Listed in this table are 11 crystals that contain sodium, together with their formation energy and maximum atomic spin moment. All values were calculated with PBE+U using VASP.

```
crystal     structure  formation energy (eV/atom)  max. spin moment of an atom (μB)
Rb2NaGdCl6      Fm-3m                       -2.48                               6.8
Na4GaFeO5        Cmcm                       -1.80                               4.2
Na3Li2FeO4     Pmn2_1                       -1.78                               4.1
NaCaCoF6         C2/c                       -3.09                               3.3
Na2CoNiF7        Imma                       -2.56                               3.3
Na2Cr3GaO8       C2/c                       -2.11                               3.0
KNa2Co2O4        Fdd2                       -1.49                               2.9
Na3Ni2BiO6       C2/m                       -1.60                               1.8
KNa5NiO4           Cc                       -1.34                               1.7
Na2VNi3O8          Pc                       -1.53                               1.2
Na7VO6             R3                       -1.74                               0.0
```

A tendency is apparent: the maximum atomic spin moment is mostly smaller in those crystals where the formation energy is higher. The tendency does not hold for KNa2Co2O4 and Na7VO6. With a formation energy of -1.49 eV/atom, KNa2Co2O4 lies above Na7VO6 at -1.74 eV/atom, yet the maximum atomic spin moment of KNa2Co2O4 is larger, with 2.9 μB against 0.0 μB. Na4GaFeO5 and NaCaCoF6 also run counter to the general trend: with -1.80 eV/atom against -3.09 eV/atom, Na4GaFeO5 has the higher formation energy, while its maximum atomic spin moment (4.2 μB) is larger than that of NaCaCoF6 (3.3 μB). At the upper end of the range in maximum atomic spin moment stands Rb2NaGdCl6, with 6.8 μB. At the lower end stands Na7VO6, with 0.0 μB. Whether each of these crystals can actually be prepared is not established by such calculations. Some are known only as theoretical structures.